Table of maximum atomic spin moment, mean nearest-neighbour distance and formation energy, calculated with PBEsol in VASP, covering 11 crystals of space group Pmm2. Mean atomic mass comes straight from the formula, not from the calculations.

```
crystal     max. spin moment of an atom (μB)  mean nearest-neighbour distance (Å)  formation energy (eV/atom)  mean atomic mass (u)
Fe4Ni2PdPt                             2.819                                2.555                      -0.055                    80
Fe2CoPt                                2.696                                2.553                      -0.075                    91
MnFe2Ni4Pt                             3.069                                2.486                      -0.062                    75
MnCoNi2                                2.868                                2.448                      -0.023                    58
CoNi6Pd                                1.813                                2.443                       0.045                    65
Co6NiPt                                1.693                                2.436                      -0.005                    76
Ti2NbCo8W                              0.305                                2.435                      -0.220                    70
KTiSeO                                 0.799                                2.239                      -1.582                    45
Ba2TiRuO6                              0.195                                2.141                      -2.553                    52
TiCr2MoN4                              0.116                                2.054                      -0.976                    38
TaRuSn2O6                              0.475                                2.023                      -1.650                    62
```

There is a general tendency here for a larger maximum atomic spin moment to go with a larger mean nearest-neighbour distance. The trend fails for MnFe2Ni4Pt and Fe4Ni2PdPt. Although the maximum atomic spin moment of MnFe2Ni4Pt is larger (3.069 μB, against 2.819 μB), its mean nearest-neighbour distance is smaller, at 2.486 Å against 2.555 Å.